**Table of band gap and density for crystals of space group I-4**

The table lists band gap and density for 11 crystals of space group I-4, calculated at the LDA level with GPAW 26.7.0.

| crystal | band gap (eV) | density (g/cm³) |
|---|---|---|
| In2CdSe4 | 0.74 | 5.821 |
| SiO2 | 5.68 | 2.121 |
| GaPO4 | 4.56 | 3.162 |
| In2CdTe4 | 0.75 | 6.155 |
| SrCaTaGaO6 | 4.36 | 6.801 |
| Al2CdSe4 | 2.03 | 4.705 |
| AgAuHgSiS4 | 0.16 | 6.530 |
| ZnAlGaS4 | 2.79 | 3.487 |
| Hg2GeSe4 | 0.26 | 7.470 |
| Ga2CdSe4 | 1.30 | 5.529 |
| Al2GaInN4 | 2.25 | 5.265 |

The density of Hg2GeSe4, 7.470 g/cm³, is the highest density listed, while that of SiO2, 2.121 g/cm³, is the lowest density. The band gap tends to run against the density: a higher density usually comes with a smaller band gap. Compare SrCaTaGaO6 with Ga2CdSe4: the density is 6.801 g/cm³ against 5.529 g/cm³, while the band gap is 4.36 eV against 1.30 eV, so the band gap of SrCaTaGaO6 is larger despite its higher density. For the 3 crystals that contain oxygen, the mean density comes to 4.028 g/cm³, while the other crystals give 5.620 g/cm³. The series Al2CdSe4 4.705 g/cm³, Ga2CdSe4 5.529 g/cm³, In2CdSe4 5.821 g/cm³ replaces one element by the next in its group, and the density increases each time. With LDA, calculated volumes tend to be slightly too small. The densities are correspondingly slightly too high.